**Films that contain titanium: mean nearest-neighbour distance, work function and density of states near the Fermi level**

Calculated values of mean nearest-neighbour distance, work function and density of states near the Fermi level are tabulated for 10 films that contain titanium. The method is r2SCAN and the unnamed program.

```
crystal,crystal structure,film,mean nearest-neighbour distance (Å),work function (eV),DOS within 0.2 eV of the Fermi level (states/eV per atom)
LiTiO2(11-20),R-3m,7.2 Å,1.95,2.377,0.3
ZrTi3B2C2(100),–,"9 Å, Zr at the surface",2.02,3.089,0.4
TiCrC2(11-20),R-3m,8.8 Å,1.99,4.422,0.4
TiTaSi4(110),–,"8 Å, Si at the surface",2.51,4.215,0.5
TiVGe4(110),F222,6.4 Å,2.51,4.482,0.5
TiAu4(100),I4/m,9.7 Å,2.75,5.040,0.6
TiW2CN2(11-20),P-6m2,5.7 Å,2.06,4.395,0.6
Ti2N(100),rutile,14.9 Å,2.05,3.460,0.7
TiCu(100),P4/nmm,9.4 Å,2.54,3.592,0.8
Ti3Ta2Mo5(010),–,"12 Å, Ta at the surface",2.68,4.837,1.1
```

Crystals with a larger mean nearest-neighbour distance mostly have a larger work function as well. TiCu(100) and TiCrC2(11-20) go against this: TiCu(100) has the larger mean nearest-neighbour distance (2.54 Å against 1.99 Å), yet its work function is smaller (3.592 eV against 4.422 eV). The largest work function belongs to TiAu4(100) (5.040 eV) and the smallest to LiTiO2(11-20) (2.377 eV).